Calculated elastic constant C33 and Young's modulus for crystals of two elements

In the following table, 11 crystals of two elements are compared by their elastic constant C33 and Young's modulus. These values come from calculations with MACE-MPA-0 in MACE. It should be said that the mean atomic mass is taken from the formula and not from the calculations.

| crystal | structure | mean atomic mass (u) | C33 (GPa) | Young's modulus (GPa) |
|---|---|---|---|---|
| BN | wurtzite | 12.4 | 990.0 | 751 |
| Ge3N4 | P31c | 39.1 | 294.7 | 206 |
| LuAl5 | P6/mmm | 51.6 | 132.7 | 66 |
| Ti5Cu3 | P4/mmm | 53.7 | 169.8 | 123 |
| FeCo6 | R-3m | 58.5 | 338.7 | 186 |
| Nb5P6 | P6_3/mcm | 59.1 | 177.7 | 185 |
| CuSe | P4_2/mmc | 71.3 | 144.4 | 27 |
| Ge7Pb | I-42m | 89.5 | 83.1 | 73 |
| TaAs2 | I4/mmm | 110.3 | 171.9 | 241 |
| PtS | P4_2/mmc | 113.6 | 280.6 | 76 |
| Ta2C | P-31m | 124.6 | 449.9 | 312 |

As a rough trend, the Young's modulus is higher for crystals whose elastic constant C33 is higher. FeCo6 departs from this tendency: its elastic constant C33 is higher than that of TaAs2 (338.7 GPa against 171.9 GPa), yet its Young's modulus is lower (186 GPa against 241 GPa). The same kind of deviation appears for CuSe and Ge7Pb. The elastic constant C33 of CuSe is higher (144.4 GPa against 83.1 GPa), while its Young's modulus, 27 GPa, is lower than the value of 73 GPa for Ge7Pb. Among these crystals, the elastic constant C33 is highest for BN (990.0 GPa) and lowest for Ge7Pb (83.1 GPa).